The values in the table are not measured but calculated: elastic constant C44, shear modulus and density for 7 crystals that contain titanium, obtained with MACE-MPA-0 in MACE.

```json
[
  {"crystal": "LaTiPb", "structure": "P6_3/mmc", "C44 (GPa)": 34.19, "shear modulus (GPa)": 28.95, "density (g/cm³)": 8.45},
  {"crystal": "Cs2TiCl6", "structure": "Fm-3m", "C44 (GPa)": 4.89, "shear modulus (GPa)": 4.28, "density (g/cm³)": 2.94},
  {"crystal": "TiSiO4", "structure": "R-3m", "C44 (GPa)": 18.63, "shear modulus (GPa)": 27.21, "density (g/cm³)": 1.88},
  {"crystal": "TiNbRh4", "structure": "F-43m", "C44 (GPa)": 101.18, "shear modulus (GPa)": 78.53, "density (g/cm³)": 9.86},
  {"crystal": "TiTaNb2C4", "structure": "P4/mmm", "C44 (GPa)": 171.69, "shear modulus (GPa)": 203.33, "density (g/cm³)": 8.69},
  {"crystal": "TiTaNbC3", "structure": "I4mm", "C44 (GPa)": 179.02, "shear modulus (GPa)": 208.32, "density (g/cm³)": 9.06},
  {"crystal": "Ti3Co3Si2Pb", "structure": "P-62m", "C44 (GPa)": 87.34, "shear modulus (GPa)": 44.29, "density (g/cm³)": 7.27}
]
```

The highest shear modulus in the table is that of TiTaNbC3, at 208.32 GPa. At the other end stands Cs2TiCl6, with 4.28 GPa. Here the shear modulus and the elastic constant C44 put the crystals in precisely the same order. If we separate the 3 crystals that contain niobium from the rest, the mean shear modulus is 163.39 GPa for the first group and 26.18 GPa for the second.